Listed below are 13 crystals of space group Pmn2_1 together with their minimum direct gaps. These values were obtained from calculations with G0W0@PBE performed in VASP. Before these calculations, the structures were relaxed with PBEsol. The column for the mean atomic mass was determined by the formula of each compound, not by the calculations.

```
crystal,minimum direct gap (eV),mean atomic mass (u)
OsSnSe,1.2,129
OsSnS,1.3,114
OsSnO,0.6,108
HgGeSe2,0.9,108
RuTeSe,1.3,103
GaInSe2,1.8,86
Ga2AsCl,1.7,62
GaInS2,2.5,62
GaAlAs2,1.7,62
RuSO,2.1,50
InAlN2,2.0,42
InBN2,2.0,38
ScHO2,6.9,19
```

Crystals with a larger minimum direct gap generally had a lower mean atomic mass. A comparison of GaInS2 and InAlN2 gave a contrary result: GaInS2 had a larger minimum direct gap (2.5 eV, against 2.0 eV for InAlN2), but its mean atomic mass was higher (62 u, against 42 u). Of the crystals in the table, ScHO2 had the largest minimum direct gap, at 6.9 eV, and OsSnO the smallest, at 0.6 eV.